Below are the volume per atom and density of 18 crystals of space group I4/mmm. They were calculated, not measured. The method was PBE, and the program was the unnamed code.

| crystal | volume per atom (Å³) | density (g/cm³) |
|---|---|---|
| Pt2I | 19.2 | 14.91 |
| Ti3W | 16.7 | 8.16 |
| PbF2 | 17.5 | 7.77 |
| Bi2Te | 40.2 | 7.51 |
| HfSi3 | 15.8 | 6.89 |
| Sn3Te | 29.2 | 6.88 |
| Ga2C | 13.7 | 6.14 |
| Ga2Ge | 19.2 | 6.12 |
| ZnBe3Te4 | 20.6 | 6.08 |
| TaH4 | 10.4 | 5.89 |
| Mg3Cd2O5 | 11.5 | 5.47 |
| Si2Sn | 21.1 | 4.58 |
| Y2GeS | 35.7 | 3.29 |
| Sc2Br | 29.6 | 3.18 |
| AlC2 | 9.5 | 2.97 |
| Mg2As | 23.1 | 2.96 |
| Li2O | 7.8 | 2.11 |
| K2H | 34.4 | 1.27 |

In this table, the volume per atom does not follow the density in any clear way. The density in g/cm³ is 1.6605 times a quotient. The numerator is the mean atomic mass in u. The denominator is the volume per atom in Å³. The density is almost equal for AlC2 and Mg2As, at 2.97 g/cm³ and 2.96 g/cm³. The volume per atom is not. It is 9.5 Å³ for AlC2 and 23.1 Å³ for Mg2As.